Calculated densities of states near the Fermi level of crystals of space group P-6m2

Calculations with SCAN, run in VASP, supplied the densities of states near the Fermi level of the 14 crystals of space group P-6m2 collected in the table below. The crystal structures used here had previously been brought to equilibrium with PBE+D3(BJ). The mean atomic mass shown alongside follows from the formula alone and is not a calculated result.

\begin{tabular}{lrr}
\hline
crystal & DOS within 0.2 eV of the Fermi level (states/eV per atom) & mean atomic mass (u) \\
\hline
MoSnTe2Se2 & 0.288 & 105 \\
Hg6BiP & 0.474 & 180 \\
VInP2I2 & 0.393 & 80 \\
ReWSe4 & 0.395 & 114 \\
NbBiSe4 & 0.804 & 103 \\
VWS4 & 0.137 & 61 \\
Hg6SbP & 0.457 & 170 \\
CdPbTe2 & 0.033 & 144 \\
NbWS4 & 0.404 & 67 \\
NbMoTe2Se2 & 0.801 & 100 \\
TiMoTe2Se2 & 0.460 & 93 \\
TaBiSe4 & 0.709 & 118 \\
TaMoS4 & 0.375 & 68 \\
PtMoSe4 & 0.514 & 101 \\
\hline
\end{tabular}

The highest density of states near the Fermi level in the table belongs to NbBiSe4, at 0.804 states/eV per atom, while CdPbTe2 sits at the other end with 0.033 states/eV per atom. The density of states near the Fermi level and the mean atomic mass show no clear connection in this table. A near tie in density of states near the Fermi level (0.457 states/eV per atom for Hg6SbP, 0.460 states/eV per atom for TiMoTe2Se2) does not carry over to the mean atomic mass, which is 170 u for Hg6SbP and 93 u for TiMoTe2Se2.